Table of change in volume per atom and distance to the site's neighbours for tin-doped crystals

The table lists change in volume per atom and distance to the site's neighbours for 14 tin-doped crystals, calculated with MACE-MPA-0 in MACE.

\begin{tabular}{lrrrr}
\hline
crystal & crystal structure & defect & change in volume (\%) & mean distance to neighbours (Å) \\
\hline
WSi2 & I4/mmm & Sn-doped, cell of 48 atoms & 1.3 & 2.774 \\
GaIn3As2P2 & P-4m2 & Sn-doped, cell of 32 atoms & 1.4 & 2.680 \\
PbSb2O6 & P-31m & Sn-doped, cell of 54 atoms & -0.4 & 2.096 \\
GaIn3O6 & R3 & Sn-doped, cell of 40 atoms & 0.1 & 2.139 \\
Th2SbN2 & I4/mmm & Sn-doped, −2\% biaxial strain in the (001) plane, cell of 25 atoms & 0.6 & 3.834 \\
Zr5Pb3 & P6\_3/mcm & Sn-doped, cell of 32 atoms & -0.3 & 3.136 \\
InP & rock salt & Sn-doped, cell of 32 atoms & 0.0 & 2.724 \\
ZrAl3 & I4/mmm & Sn-doped, cell of 32 atoms & 1.3 & 2.952 \\
CoNiSi4 & R-3m & Sn-doped, cell of 24 atoms & 3.2 & 2.646 \\
InTe & rock salt & Sn-doped, cell of 32 atoms & 0.3 & 3.181 \\
AlN & rock salt & Sn-doped, cell of 54 atoms & 2.4 & 2.114 \\
TaNbB2O8 & I-4m2 & Sn-doped, cell of 48 atoms & 0.7 & 2.144 \\
TiNbAl10 & P312 & Sn-doped, cell of 36 atoms & 1.6 & 2.895 \\
GaIn2AsP2 & Imm2 & Sn-doped, cell of 30 atoms & 1.6 & 2.652 \\
\hline
\end{tabular}

Distance to the site's neighbours spans from 2.096 Å for Sn-doped PbSb2O6 to 3.834 Å for Sn-doped Th2SbN2. Between change in volume per atom and distance to the site's neighbours the table shows no evident link.